**Outward shift of the neighbours and defect formation energy calculated for point defects in crystals that contain silicon**

Using UPET 0.3.1, we computed the outward shift of the neighbours and defect formation energy of 6 point defects in crystals that contain silicon at the PET-OMAD-S+D3(BJ) level. The results are listed in the table.

```
crystal	crystal structure	defect	mean outward shift of neighbours (Å)	defect formation energy (eV)
Si3Ge4Sn3	R3m	Ge vacancy (next to 3 Ge and 1 Sn), cell of 29 atoms	-0.377	1.973
HfPtSi	half-Heusler	Pt vacancy, cell of 23 atoms	-0.131	2.885
RuSi	P2_13	Si vacancy, cell of 31 atoms	-0.041	1.998
MoSi2	P6_222	Si vacancy, cell of 26 atoms	-0.032	0.799
W2MoSi6	C222	W-on-Mo antisite, cell of 36 atoms	0.004	0.579
IrSi	P2_13	Ir-on-Si antisite, cell of 32 atoms	0.030	1.341
```

Among the crystals considered, the Ir-on-Si antisite in IrSi has the largest outward shift of the neighbours (0.030 Å), whereas the Ge vacancy in Si3Ge4Sn3 has the smallest outward shift of the neighbours (-0.377 Å). A higher defect formation energy is, for most of the crystals, accompanied by a smaller outward shift of the neighbours. This trend is not without exceptions. The Pt vacancy in HfPtSi has a higher defect formation energy than the Ge vacancy in Si3Ge4Sn3 (2.885 eV against 1.973 eV), yet its outward shift of the neighbours is larger (-0.131 Å against -0.377 Å). A comparison of the Ge vacancy in Si3Ge4Sn3 and the Si vacancy in RuSi reveals a clear difference in outward shift of the neighbours (-0.377 Å and -0.041 Å) despite nearly equal values of the defect formation energy (1.973 eV and 1.998 eV).

The defects are neutral, and their energies refer to atoms exchanged with the pure elements.